### Calculated heat capacity at 300 K, mean nearest-neighbour distance and transverse speed of sound of crystals that contain iridium

For 14 crystals that contain iridium, the heat capacity at 300 K, mean nearest-neighbour distance and transverse speed of sound were calculated with PBEsol, using Quantum ESPRESSO, and are collected in the following table. No calculation was needed for the mean atomic mass, since it follows from the formula.

<table>
<tr><th>crystal</th><th>structure</th><th>isobaric heat capacity at 300 K (J/(K·mol of atoms))</th><th>mean nearest-neighbour distance (Å)</th><th>mean atomic mass (u)</th><th>transverse speed of sound (km/s)</th></tr>
<tr><td>PtIr</td><td>P4/mmm</td><td>25.4</td><td>2.73</td><td>193.7</td><td>2.530</td></tr>
<tr><td>PtIr3</td><td>Cu3Au type</td><td>25.2</td><td>2.72</td><td>192.9</td><td>2.917</td></tr>
<tr><td>LaIr2</td><td>cubic Laves</td><td>25.1</td><td>2.86</td><td>174.5</td><td>2.169</td></tr>
<tr><td>NbIr3</td><td>Cu3Au type</td><td>24.3</td><td>2.74</td><td>167.4</td><td>3.409</td></tr>
<tr><td>SrIr2</td><td>cubic Laves</td><td>25.8</td><td>2.86</td><td>157.4</td><td>2.038</td></tr>
<tr><td>IrRu</td><td>P4/mmm</td><td>24.6</td><td>2.68</td><td>146.6</td><td>3.736</td></tr>
<tr><td>IrSn2</td><td>fluorite</td><td>24.9</td><td>2.75</td><td>143.2</td><td>1.815</td></tr>
<tr><td>PtIrSi</td><td>half-Heusler</td><td>22.8</td><td>2.43</td><td>138.5</td><td>2.514</td></tr>
<tr><td>AlCuIr2</td><td>P4/mmm</td><td>23.8</td><td>2.57</td><td>118.7</td><td>2.659</td></tr>
<tr><td>LiIr</td><td>WC type</td><td>22.3</td><td>2.64</td><td>99.6</td><td>2.308</td></tr>
<tr><td>Al4RhIr3</td><td>Im-3m</td><td>22.7</td><td>2.59</td><td>98.4</td><td>3.059</td></tr>
<tr><td>Al2Ir</td><td>P4/mmm</td><td>22.8</td><td>2.54</td><td>82.1</td><td>3.088</td></tr>
<tr><td>NiIrSi4</td><td>P4/mmm</td><td>22.0</td><td>2.37</td><td>60.5</td><td>2.722</td></tr>
<tr><td>Ni3IrSi8</td><td>Pm-3m</td><td>21.8</td><td>2.35</td><td>49.4</td><td>3.306</td></tr>
</table>

Of all crystals listed, SrIr2 has the highest heat capacity at 300 K, at 25.8 J/(K·mol of atoms), and Ni3IrSi8 the lowest, at 21.8 J/(K·mol of atoms). The heat capacity at 300 K and the mean atomic mass broadly rise together: the crystals with a higher heat capacity at 300 K mostly have a higher mean atomic mass. An exception is seen with SrIr2 and PtIr3: SrIr2 has the higher heat capacity at 300 K (25.8 J/(K·mol of atoms) against 25.2 J/(K·mol of atoms)), yet its mean atomic mass (157.4 u) is lower than that of PtIr3 (192.9 u).